Calculated minimum direct gaps for crystals that contain tellurium

We calculate the minimum direct gaps of 13 crystals that contain tellurium with LAK in VASP and collect the values in the table below. We take the crystal structures from an earlier relaxation with r2SCAN+D3(BJ). We obtain the mean atomic mass from the formula, not from the calculations.

| crystal | minimum direct gap (eV) | mean atomic mass (u) |
|---|---|---|
| W2TeSe3 (C2/m) | 1.409 | 122.0 |
| GaTe (P6_3/mmc) | 1.359 | 98.7 |
| ScSbTe2Se (R3m) | 1.174 | 100.2 |
| Mo4TeSe4S3 (Cm) | 1.107 | 77.0 |
| MoTe4Br (P-1) | 1.103 | 114.4 |
| In8Te3Se3S2 (Pm) | 1.000 | 100.1 |
| WMoTe2Se2 (P-6m2) | 0.711 | 115.5 |
| ZrGeTe4 (Cmc2_1) | 0.617 | 112.4 |
| Sb4Te4SeS (Cm) | 0.585 | 110.8 |
| InSbTe2Se (R3m) | 0.574 | 114.2 |
| BiSbTe2Se (Cm) | 0.563 | 133.0 |
| Sc2Sb2Te3Se3 (Pm) | 0.558 | 95.3 |
| BiSb3Te3Se3 (R3m) | 0.214 | 119.4 |

The minimum direct gap peaks at 1.409 eV for W2TeSe3 and bottoms out at 0.214 eV for BiSb3Te3Se3. Sorting by the minimum direct gap leaves the mean atomic mass without any clear pattern.